## Computed maximum shift of a host atom, gap between filled and empty levels and outward shift of the neighbours for selenium vacancies in crystals that contain selenium

Below are 10 selenium vacancies in crystals that contain selenium with their maximum shift of a host atom, gap between filled and empty levels and outward shift of the neighbours. All values were calculated with PBE+D3(BJ) in the unnamed plane-wave code.

| crystal | crystal structure | defect | max. shift of a host atom (Å) | gap between filled and empty levels (eV) | mean outward shift of neighbours (Å) |
|---|---|---|---|---|---|
| ZrSe2 | CdI2 type | Se vacancy, cell of 23 atoms | 0.356 | 0.000 | 0.3 |
| Bi2Se3 | Pnma | Se vacancy (site 2 of 3), cell of 39 atoms | 0.277 | 0.107 | −0.1 |
| Mo2TeSe3 | P3m1 | Se vacancy (site 3 of 3), cell of 23 atoms | 0.042 | 0.110 | 0.0 |
| Mo4Se5S3 | Cm | Se vacancy (site 5 of 5), cell of 23 atoms | 0.067 | 0.207 | 0.0 |
| MoSe2 | P6_3/mmc | Se vacancy, cell of 23 atoms | 0.056 | 0.233 | 0.0 |
| GaInSeS | P3m1 | Se vacancy (next to 3 Ga), cell of 31 atoms | 0.171 | 0.246 | −0.2 |
| In6Se5S | Cm | Se vacancy (site 3 of 5), cell of 35 atoms | 0.363 | 0.475 | −0.3 |
| Ga8Se5S3 | P3m1 | Se vacancy (site 5 of 5), cell of 47 atoms | 0.375 | 0.491 | −0.4 |
| InSe | R3m | Se vacancy (site 2 of 2), −0.5% biaxial strain in the (0001) plane, cell of 27 atoms | 0.380 | 0.639 | −0.3 |
| W3MoSe8 | P-6m2 | Se vacancy (site 1 of 4), cell of 35 atoms | 0.088 | 0.692 | −0.1 |

The maximum shift of a host atom ranges from 0.042 Å for the Se vacancy in Mo2TeSe3 up to 0.380 Å for the Se vacancy in InSe. On the whole, crystals with a larger outward shift of the neighbours have a smaller maximum shift of a host atom, though not without exceptions. The Se vacancy in ZrSe2 has a larger outward shift of the neighbours than the Se vacancy in W3MoSe8 (0.3 Å against −0.1 Å), but its maximum shift of a host atom, 0.356 Å, is larger than that of the Se vacancy in W3MoSe8, 0.088 Å. Split the table into the 4 crystals that contain molybdenum and the rest, and the mean maximum shift of a host atom is 0.063 Å in the first group and 0.320 Å in the second.